### Density and band gap for a set of crystals of space group P3m1 that contain hydrogen

Below are calculated density and band gap for 19 crystals of space group P3m1 that contain hydrogen. The calculations used PBEsol and ran in GPAW 26.7.0.

| crystal | density (g/cm³) | band gap (eV) |
|---|---|---|
| Ca2PH | 1.9 | 1.470 |
| NaAgB2H8 | 2.0 | 3.382 |
| LiAgB2H8 | 2.1 | 3.463 |
| CuAgB2H8 | 3.1 | 2.534 |
| SrAlSiH | 3.2 | 0.424 |
| BaAlSiH | 3.9 | 0.593 |
| SrAlGeH | 4.1 | 0.505 |
| SrGaSiH | 4.2 | 0.288 |
| SrAlSnH | 4.5 | 0.627 |
| BaSiBH | 4.7 | 0.000 |
| BaGaSiH | 4.9 | 0.429 |
| CsTiTlH6 | 4.9 | 1.486 |
| SrGaGeH | 5.1 | 0.422 |
| SrGaSnH | 5.4 | 0.449 |
| BaTlSiH | 6.7 | 0.212 |
| AlGePbH | 7.0 | 0.000 |
| GaGePbH | 7.9 | 0.000 |
| Pb2PH | 8.2 | 0.000 |
| MnMoH | 9.1 | 0.000 |

The density ranges from 1.9 g/cm³ for Ca2PH up to 9.1 g/cm³ for MnMoH. The band gap and the density tend to move in opposite directions. Where the band gap is larger, the density is usually lower. The tendency does not hold for CsTiTlH6 and SrAlSiH. With 1.486 eV against 0.424 eV, CsTiTlH6 has the larger band gap, but with 4.9 g/cm³ against 3.2 g/cm³, its density is higher. The band gaps here come from PBEsol. Such values are usually smaller than measured ones.